Calculated with PET-MAD-S 1.6+D3(BJ) in UPET, the formation energy, density and mean nearest-neighbour distance of 12 crystals that contain tin are collected in the table below. No calculation is involved in the mean atomic mass, which is taken from the formula.

| crystal | structure | formation energy (eV/atom) | mean atomic mass (u) | density (g/cm³) | mean nearest-neighbour distance (Å) |
|---|---|---|---|---|---|
| Zr2AuIrSn2 | R3m | −0.82 | 134.84 | 10.32 | 2.701 |
| MgAg2SnTe4 | Ama2 | −0.36 | 108.64 | 5.47 | 2.759 |
| Sn2Se3S | P3m1 | −0.47 | 84.40 | 5.55 | 2.670 |
| Sn4Se5S3 | Cm | −0.49 | 80.49 | 5.37 | 2.635 |
| ZrSnSe3S | Cm | −1.05 | 79.82 | 5.22 | 2.646 |
| ZrSnSe3S | P3m1 | −1.08 | 79.82 | 5.26 | 2.657 |
| Sn5Se3S7 | P3m1 | −0.54 | 70.33 | 4.91 | 2.604 |
| Sn2SeS3 | P3m1 | −0.55 | 68.76 | 4.80 | 2.598 |
| SnS2 | P6_3mc | −0.60 | 60.94 | 4.41 | 2.570 |
| MoSnS4 | P-6m2 | −0.59 | 57.15 | 4.72 | 2.500 |
| Rb2SnCl6 | Fm-3m | −1.84 | 55.82 | 3.30 | 2.690 |
| SiGe4SnN8 | Pm | −0.29 | 39.24 | 5.22 | 1.815 |

With 10.32 g/cm³, Zr2AuIrSn2 has the highest density listed, while Rb2SnCl6 has the lowest at 3.30 g/cm³. The table shows a tendency for a higher density to go along with a higher mean atomic mass.

One exception is SiGe4SnN8: its density is higher than that of SnS2 (5.22 g/cm³ against 4.41 g/cm³), yet its mean atomic mass is lower (39.24 u against 60.94 u). Although the atoms of SnS2 are heavier, it is the less dense of the two because they take up more room, with a volume per atom of 22.96 Å³ against 12.47 Å³ for SiGe4SnN8. Since density is the mean atomic mass divided by the volume per atom, this accounts for the difference. Of the crystals in the table, 3 contain zirconium. Their mean density is 6.93 g/cm³, while the remaining ones average 4.86 g/cm³.